For 10 crystals of space group Pnma, the table gives volume per atom and density. Everything in it was computed with SevenNet-0 in SevenNet 0.13.0.

```
crystal	volume per atom (Å³)	density (g/cm³)
CoAs	13.46	8.3
ThSe2	25.75	8.4
LuScO3	12.11	7.3
PbF2	16.77	8.1
ThS2	22.62	7.2
CrP	12.19	5.7
TiSi	14.95	4.2
TlAgTe	29.00	8.4
ThTe2	31.28	8.6
Co2Ge	11.71	9.0
```

Of all the crystals listed, Co2Ge has the highest density and TiSi the lowest density: 9.0 g/cm³ and 4.2 g/cm³, respectively. There's no clear trend linking the density to the volume per atom among these crystals.

Density is the mean atomic mass divided by the volume per atom. With the mass in u and the volume in Å³, multiply by 1.6605 to get g/cm³. Look at ThS2 7.2 g/cm³, ThSe2 8.4 g/cm³, ThTe2 8.6 g/cm³: one element changes down a group, and the density increases every time.